### Films with (100) faces: surface energy and mean nearest-neighbour distance

A table of 10 films with (100) faces is given below, with the surface energy and mean nearest-neighbour distance of each. These quantities were computed with SevenNet-0, and SevenNet was used for the calculations.

| crystal | crystal structure | film | surface energy (J/m²) | mean nearest-neighbour distance (Å) |
|---|---|---|---|---|
| In2Ag(100) | I4/mcm | 13.6 Å | 0.40 | 2.9300 |
| NiPdSiGe(100) | Pmn2_1 | 6.8 Å | 0.90 | 2.3545 |
| CoNiSiGe(100) | P2_1 | 4.6 Å | 0.94 | 2.2894 |
| W2MoSi6(100) | Fmmm | 9.1 Å | 1.26 | 2.5457 |
| NiPd2RuGe2(100) | P4/nmm | 7.3 Å | 1.33 | 2.4351 |
| MoSiGe(100) | I4mm | 4.9 Å | 1.34 | 2.5862 |
| Ti2N(100) | rutile | 5.0 Å | 2.35 | 2.0449 |
| TaNbN2(100) | Imm2 | 8.7 Å | 2.38 | 2.1301 |
| CoB(100) | Pnma | 10.2 Å | 2.48 | 1.9509 |
| Al4GaN5(100) | C2/m | 4.2 Å | 3.60 | 1.7992 |

In general, the surface energy tends to be lower where the mean nearest-neighbour distance is larger. This is a tendency, not a strict rule. Not all crystals follow the trend, as MoSiGe(100) and NiPdSiGe(100) show. The mean nearest-neighbour distance is larger for MoSiGe(100) (2.5862 Å versus 2.3545 Å), but the surface energy of MoSiGe(100), 1.34 J/m², is higher than that of NiPdSiGe(100), 0.90 J/m². The mean nearest-neighbour distance ranges from 1.7992 Å for Al4GaN5(100) to 2.9300 Å for In2Ag(100).